We now look at 8 point defects in crystals that contain titanium. Their maximum atomic spin moment and maximum gap near the Fermi level, as given below, come from PBEsol+U calculations carried out in SIESTA 5.4.2. The crystal structures were not relaxed with the same method. That step had already been done with r2SCAN.

| crystal | crystal structure | defect | max. spin moment of an atom (μB) | max. gap near the Fermi level (eV) |
|---|---|---|---|---|
| PbTiO3 | P4mm | Cr-doped, cell of 40 atoms | 2.364 | 1.7 |
| HfTi4Pb5O15 | Cm | Ti-on-Pb antisite (site 2 of 5), cell of 25 atoms | 1.310 | 1.1 |
| BaTiSi3O9 | P-6c2 | Li interstitial, cell of 29 atoms | 0.898 | 2.7 |
| CaTiGeO5 | C2/c | Ta-doped, cell of 32 atoms | 0.662 | 2.6 |
| TiSiO4 | F-43m | Nb-doped, cell of 24 atoms | 0.524 | 4.0 |
| TiO2 | P6_422 | 16.7% F | 0.486 | 3.0 |
| SrCaTi2O6 | I-42m | Ti vacancy, cell of 39 atoms | 0.407 | 2.4 |
| ZrHfTi2O8 | Cmm2 | Bi-doped, cell of 48 atoms | 0.174 | 1.6 |

If we compare the maximum atomic spin moment with the maximum gap near the Fermi level, no consistent pattern appears for these crystals.